For 7 crystals with the rutile structure, we calculated the minimum direct gap and lattice parameter c with LDA, using VASP. The results are collected in the table that follows.

| crystal | minimum direct gap (eV) | c (Å) |
|---|---|---|
| MgH2 | 4.4 | 2.98 |
| HfO2 | 3.9 | 3.18 |
| ZrO2 | 3.6 | 3.23 |
| CaH2 | 2.3 | 3.62 |
| HgH2 | 2.2 | 3.22 |
| SrH2 | 2.0 | 3.95 |
| TiO2 | 1.8 | 2.92 |

- The largest minimum direct gap belongs to MgH2 (4.4 eV), while TiO2 has the smallest (1.8 eV).
- In this table, the lattice parameter c and the minimum direct gap show no clear relation to each other.
- Compare ZrO2 and HgH2. Their lattice parameter c hardly differs, at 3.23 Å and 3.22 Å, while their minimum direct gap is clearly apart, at 3.6 eV and 2.2 eV.
- Along MgH2 4.4 eV, CaH2 2.3 eV, SrH2 2.0 eV, which differ only in one element taken from successive rows of the same group, the minimum direct gap decreases throughout.